**Change in volume per atom and distance to the site's neighbours across tin-doped crystals**

Let's start with the table. It has 12 tin-doped crystals, and the change in volume per atom and distance to the site's neighbours for each come from calculations with r2SCAN in the unnamed code.

| crystal | crystal structure | defect | change in volume (%) | mean distance to neighbours (Å) |
|---|---|---|---|---|
| InSb | zinc blende | Sn-doped, cell of 32 atoms | 1.26 | 2.87 |
| Sc2GaInO6 | R3 | Sn-doped, cell of 40 atoms | 2.33 | 2.10 |
| MnGaGe | P4/nmm | Sn-doped, cell of 24 atoms | 2.25 | 2.83 |
| Ta2SiGe | Pmm2 | Sn-doped, cell of 32 atoms | 1.38 | 2.96 |
| BaCd2P2 | P-3m1 | Sn-doped, cell of 30 atoms | 2.22 | 2.83 |
| GaAgTe2 | I-42d | Sn-doped, cell of 32 atoms | 2.29 | 2.90 |
| GaCd2AgTe4 | I-42m | Sn-doped, cell of 32 atoms | 2.10 | 2.91 |
| Th2GaH4 | I4/mcm | Sn-doped, cell of 42 atoms | 1.06 | 3.21 |
| YGaO3 | P6_3cm | Sn-doped, cell of 30 atoms | 2.88 | 2.12 |
| Zn2Si2As3P | C2 | Sn-doped, cell of 48 atoms | 1.52 | 2.56 |
| Sc3InN | Pm-3m | Sn-doped, cell of 35 atoms | -0.12 | 3.15 |
| Zr5Si3 | P6_3/mcm | Sn-doped, cell of 32 atoms | 1.55 | 3.01 |

For change in volume per atom, the two ends are Sn-doped YGaO3 at 2.88 % and Sn-doped Sc3InN at -0.12 %. There's a tendency here in the other direction. Where the distance to the site's neighbours is larger, the change in volume per atom is usually smaller. Against the trend, Sn-doped GaAgTe2 has a larger distance to the site's neighbours than Sn-doped Zn2Si2As3P, 2.90 Å against 2.56 Å, and a change in volume per atom that is larger, 2.29 % against 1.52 %.